### The formation energy and mean nearest-neighbour distance of crystals that contain lead from calculation

Table 1 lists the formation energy and mean nearest-neighbour distance of 9 crystals that contain lead. I calculated all values with LDA in Quantum ESPRESSO 7.5.

| crystal | structure | formation energy (eV/atom) | mean nearest-neighbour distance (Å) |
|---|---|---|---|
| NaZrNbPbO6 | F-43m | −2.782 | 2.15 |
| PbGeO3 | Cm | −1.536 | 1.91 |
| ZrPbS3 | Pnma | −1.266 | 2.56 |
| Y6SiPbC2 | P4/mmm | −0.606 | 2.57 |
| ZnPbSe2 | P-4m2 | −0.357 | 2.56 |
| Li2CdPb | Heusler | −0.328 | 2.86 |
| Ga5PbP4 | R3m | −0.240 | 2.37 |
| HgPbSeS | P3m1 | −0.215 | 2.63 |
| FePb | P6/mmm | 0.335 | 2.67 |

Crystals with a larger mean nearest-neighbour distance tend to have a higher formation energy as well, although the trend is not strict. The trend breaks down for Y6SiPbC2 relative to Ga5PbP4. Its mean nearest-neighbour distance is larger, at 2.57 Å against 2.37 Å, but its formation energy is lower, at −0.606 eV/atom against −0.240 eV/atom. I find the largest mean nearest-neighbour distance for Li2CdPb (2.86 Å) and the smallest mean nearest-neighbour distance for PbGeO3 (1.91 Å).